Crystals of space group R-3 that contain oxygen: band gaps

For 9 crystals of space group R-3 that contain oxygen I computed the band gaps with LDA in GPAW 26.7.0, and the results are collected in the table below. The crystal structures were relaxed beforehand with r2SCAN. The mean atomic mass in the table is not a calculated result but follows directly from the formula.

| crystal | mean atomic mass (u) | band gap (eV) |
|---|---|---|
| NaTaO3 | 50.4 | 4.63 |
| LiTaO3 | 47.2 | 4.40 |
| NaNbO3 | 32.8 | 4.07 |
| TiZnO3 | 32.2 | 3.00 |
| CdTiO3 | 41.7 | 2.89 |
| ZnGeO3 | 37.2 | 2.37 |
| Ag2WSnO6 | 61.4 | 1.86 |
| AgPO3 | 37.4 | 1.07 |
| MnGeO3 | 35.1 | 0.94 |

Looking at the band gap, the extremes are NaTaO3 at 4.63 eV and MnGeO3 at 0.94 eV. Comparing the band gap with the mean atomic mass row by row, no consistent pattern shows up.